For 8 crystals that contain oxygen, the density and volume per atom were calculated with LDA, using VASP, and are listed below. The calculations do not determine the mean atomic mass, which the formula gives.

\begin{tabular}{lrrrr}
\hline
crystal & structure & density (g/cm³) & mean atomic mass (u) & volume per atom (Å³) \\
\hline
ZnWO4 & P2/c & 8.2 & 52.2 & 10.6 \\
GdO & zinc blende & 7.9 & 86.6 & 18.2 \\
La2Bi2S4OF & P-4m2 & 6.8 & 85.9 & 20.8 \\
RbTeO3 & cubic perovskite & 6.4 & 52.2 & 13.6 \\
BaTiO3 & Cm & 6.2 & 46.6 & 12.4 \\
Sr2ZnHO6 & Fm-3m & 5.5 & 33.8 & 10.2 \\
TiO2 & P6/mmm & 5.3 & 26.6 & 8.3 \\
TiClO & Pmmn & 3.6 & 33.1 & 15.2 \\
\hline
\end{tabular}

Across the table, the mean atomic mass mostly increases with the volume per atom. The tendency does not hold for TiClO compared with ZnWO4. Although the volume per atom of TiClO is larger, at 15.2 Å³ against 10.6 Å³, its mean atomic mass of 33.1 u is lower than the 52.2 u of ZnWO4. Of all entries, La2Bi2S4OF has the largest volume per atom (20.8 Å³) and TiO2 the smallest volume per atom (8.3 Å³).